### Calculated surface energy, density of states near the Fermi level and net spin moment per atom, films that contain iron

We calculate surface energy, density of states near the Fermi level and net spin moment per atom for 13 films that contain iron with r2SCAN, running VASP, and list the results below.

\begin{tabular}{lrrrrr}
\hline
crystal & crystal structure & film & surface energy (J/m²) & DOS within 0.2 eV of the Fermi level (states/eV per atom) & net moment per atom (μB) \\
\hline
Fe6Co5Ni(010) & Cmmm & 17.8 Å & 2.5 & 0.613 & 2.31 \\
FeCo8Ni3(10-10) & P-31m & 3.7 Å & 2.5 & 0.873 & 1.77 \\
FeCo4Ni4(001) & I4/mmm & 6.9 Å & 2.5 & 1.032 & 1.48 \\
FeCo3(111) & Cu3Au type & 4.0 Å & 2.4 & 0.959 & 2.15 \\
Fe3Pt(311) & Cu3Au type & 6.6 Å & 2.3 & 0.828 & 2.39 \\
FeNi(001) & Pmma & 17.2 Å & 2.1 & 0.580 & 1.83 \\
GaFe3(311) & Cu3Au type & 4.3 Å & 2.1 & 0.589 & 2.03 \\
Al5Fe3(110) & P4/mmm & 4.1 Å & 1.5 & 0.467 & 0.77 \\
ZrFe6Ge4(0001) & R-3m & 19.7 Å & 1.5 & 0.473 & 1.49 \\
FeSn(10-11) & P6/mmm & 11.5 Å & 1.3 & 0.469 & 1.28 \\
GaFe(110) & CsCl type & 10.2 Å & 0.8 & 0.614 & 1.24 \\
Sr2FeO3(001) & Immm & 12.4 Å & 0.7 & 0.121 & 0.66 \\
FePdTe2(10-10) & P-3m1 & 10.3 Å & 0.4 & 0.563 & 0.79 \\
\hline
\end{tabular}

For the density of states near the Fermi level, FeCo4Ni4(001) leads the table with 1.032 states/eV per atom, and Sr2FeO3(001) comes last with 0.121 states/eV per atom. We see a general tendency for a higher surface energy to go with a higher density of states near the Fermi level.

FeNi(001) and GaFe(110) do not fit the tendency. With the higher surface energy (2.1 J/m² against 0.8 J/m²), FeNi(001) still has the lower density of states near the Fermi level (0.580 states/eV per atom against 0.614 states/eV per atom). Averaged over the 4 crystals that contain cobalt, the density of states near the Fermi level is 0.869 states/eV per atom, against 0.523 states/eV per atom for the rest.